Calculated formation energy and Fermi velocity of crystals that contain nickel

For 10 crystals that contain nickel, the formation energy and Fermi velocity were determined by calculation. The method was LDA and the code was Quantum ESPRESSO.

| crystal | structure | formation energy (eV/atom) | mean Fermi velocity (×10⁵ m/s) |
|---|---|---|---|
| NiCu | CsCl type | 0.09 | 2.237 |
| NiCu | C2/m | 0.02 | 2.384 |
| VNi2 | Immm | -0.28 | 3.665 |
| NiCu | R-3m | 0.01 | 3.677 |
| NiCu | WC type | 0.02 | 3.687 |
| TaNiSi | half-Heusler | -0.39 | 3.903 |
| BeNi | CsCl type | -0.50 | 4.328 |
| NiPtSi2 | P4mm | -0.56 | 5.800 |
| NiGe2 | fluorite | -0.23 | 8.102 |
| Al2NiCu | P4/mmm | -0.47 | 9.502 |

The formation energy is highest for NiCu (CsCl type), at 0.09 eV/atom, and lowest for NiPtSi2, at -0.56 eV/atom. On the whole, the data show an inverse tendency, with a lower Fermi velocity mostly found alongside a higher formation energy. NiCu (WC type) and VNi2 run counter to this tendency. The formation energy of NiCu (WC type) (0.02 eV/atom) exceeds that of VNi2 (-0.28 eV/atom), whereas the Fermi velocity of NiCu (WC type) (3.687 ×10⁵ m/s) is higher than that of VNi2 (3.665 ×10⁵ m/s). The mean formation energy is -0.07 eV/atom for the 5 crystals that contain copper and -0.39 eV/atom for all others.